# Density of states near the Fermi level and work function for a set of films with (110) faces

The table lists density of states near the Fermi level and work function for 7 films with (110) faces. All values were calculated with PBE in CP2K 2026.2.

```
crystal,crystal structure,film,DOS within 0.2 eV of the Fermi level (states/eV per atom),work function (eV)
In2B5N7(110),–,"9 Å, In at the surface",0.2,4.08
Nb3Ag2(110),–,"12 Å, Ag at the surface",0.9,4.07
Ti2Nb5(110),C2/m,13.5 Å,1.5,4.15
InN(110),rock salt,11.5 Å,0.2,4.50
AlW2Si3(110),P4mm,4.6 Å,0.6,4.65
In4Au(110),Ccce,8.6 Å,0.4,3.96
Mn3Cu2Pt5Sb5(110),–,"11 Å, Cu at the surface",0.4,4.67
```

The work function does not follow the density of states near the Fermi level in any clear way in these data. The mean density of states near the Fermi level is 0.3 states/eV per atom for crystals that contain indium, of which there are 3. For the rest it is 0.8 states/eV per atom.